The table below lists the calculated minimum direct gap, lattice parameter a and density of 14 crystals of space group P3m1 that contain phosphorus. All values were obtained with PBE+D3(BJ) in GPAW 26.7.0.

| crystal | minimum direct gap (eV) | a (Å) | density (g/cm³) |
|---|---|---|---|
| Al2AsP | 1.95 | 3.9244 | 3.08 |
| GaAlP2 | 1.66 | 3.8598 | 3.21 |
| AlGa2P3 | 1.84 | 3.8739 | 3.50 |
| Al2SbP | 0.33 | 4.0790 | 3.53 |
| GaBP2 | 0.93 | 3.5020 | 3.74 |
| TiPBr | 1.21 | 3.4938 | 4.23 |
| GaInP2 | 0.65 | 4.0042 | 4.45 |
| Ga3AsP2 | 1.12 | 3.9301 | 4.46 |
| Ga2AsP | 0.85 | 3.9410 | 4.66 |
| Zn2PI | 0.82 | 4.0409 | 4.76 |
| Ga3As2P | 0.73 | 3.9808 | 4.84 |
| GaInAsP | 0.31 | 4.0831 | 4.96 |
| TiPI | 0.75 | 3.6471 | 4.96 |
| In3AsP2 | 0.21 | 4.2087 | 5.05 |

The largest minimum direct gap in the table belongs to Al2AsP (1.95 eV), the smallest to In3AsP2 (0.21 eV). Broadly speaking, lattice parameter a and minimum direct gap move in opposite directions in this table. The trend fails for Al2AsP against GaBP2: Al2AsP leads in lattice parameter a (3.9244 Å against 3.5020 Å), but its minimum direct gap is larger (1.95 eV against 0.93 eV). A close match in lattice parameter a does not guarantee a close match in minimum direct gap. Al2AsP and Ga3AsP2 lie at 3.9244 Å and 3.9301 Å in the one, yet at 1.95 eV and 1.12 eV in the other.